Calculations with PBEsol in the unnamed code provided the distance to the site's neighbours, density of states near the Fermi level and change in volume per atom of 13 point defects in crystals that contain oxygen, which are listed in the table below.

```
crystal    crystal structure                      defect  mean distance to neighbours (Å)  DOS within 0.4 eV of the Fermi level (states/eV per atom)  change in volume (%)
Ga2CO                    R3m   F-doped, cell of 28 atoms                            2.260                                                        0.1                  2.22
Ba2TiNbO6             P4/mmm   F-doped, cell of 30 atoms                            2.203                                                        0.2                  0.76
LaCuO3                  R-3c                    12.5% Cd                            2.137                                                        0.3                  2.98
SrCu2O3                 Cmmm                     16.7% F                            2.101                                                        0.3                  2.20
MgCu2O3                 Pmmn  Li-doped, cell of 48 atoms                            2.040                                                        0.3                 -0.77
VO2                 P4_2/mnm   Y-doped, cell of 24 atoms                            2.183                                                        0.5                  5.57
IrO2                  rutile                    6.25% Se                            2.022                                                        0.5                  0.62
Al2CuO4               spinel   N-doped, cell of 28 atoms                            1.927                                                        0.5                  0.37
Ti2O               CdI2 type   S-doped, cell of 27 atoms                            2.248                                                        0.5                  3.72
RuO2                    Pa-3  Bi-doped, cell of 24 atoms                            2.238                                                        0.6                  6.17
Ti2O3                   R-3c  Hf-doped, cell of 40 atoms                            2.086                                                        0.6                  1.50
BaRuO3                  R-3m   S-doped, cell of 30 atoms                            2.299                                                        0.6                  2.94
La3AlO                 Pm-3m   S-doped, cell of 40 atoms                            2.660                                                        0.7                  3.57
```

- The distance to the site's neighbours ranges from 1.927 Å for N-doped Al2CuO4 to 2.660 Å for S-doped La3AlO.
- In general, a larger distance to the site's neighbours goes with a larger change in volume per atom, although the trend is not strict.
- One counterexample is F-doped Ga2CO, whose distance to the site's neighbours of 2.260 Å is larger than that of Y-doped VO2 (2.183 Å). Its change in volume per atom of 2.22 % is nevertheless smaller than the 5.57 % found for Y-doped VO2.
- The mean distance to the site's neighbours is 2.051 Å among the 4 crystals that contain copper and 2.244 Å among the others.
- The change in volume per atom of F-doped Ba2TiNbO6 is 0.76 % and that of Y-doped VO2 is 5.57 %, a clear difference, even though their distance to the site's neighbours is nearly equal at 2.203 Å and 2.183 Å.